The table below summarises the electron affinity and mean nearest-neighbour distance of 12 films that contain oxygen. All values were obtained from PBE calculations performed in the unnamed code.

```
crystal          crystal structure    film  electron affinity (eV)  mean nearest-neighbour distance (Å)
Ba2MnO3(001)                  C2/c  19.0 Å                    1.57                                 2.21
Al2O3(11-20)                  R-3c   7.2 Å                    3.72                                 1.83
GdScO3(100)                   Pnma   5.8 Å                    2.79                                 2.05
Y2Si2O7(110)                  C2/m  10.8 Å                    2.08                                 1.75
La2NiSnO6(010)              P2_1/c   8.7 Å                    4.08                                 2.10
ScInCdO4(11-20)                R3m   7.0 Å                    4.12                                 2.08
Sr2ZrHfO6(100)                I4/m   8.7 Å                    2.22                                 2.13
PbSbClO2(100)                 Cmcm   5.7 Å                    4.25                                 2.26
MgCoO2(100)                 Pmn2_1   8.2 Å                    3.71                                 1.91
AlGaO3(100)                   C2/m   6.0 Å                    4.09                                 1.82
SrCeO3(11-20)                 P3m1   9.6 Å                    2.42                                 2.19
MgTiO3(11-20)                  R-3   7.6 Å                    4.01                                 1.89
```

Within this set, the mean nearest-neighbour distance shows no evident dependence on the electron affinity. The mean nearest-neighbour distance is largest for PbSbClO2(100), at 2.26 Å, and smallest for Y2Si2O7(110), at 1.75 Å.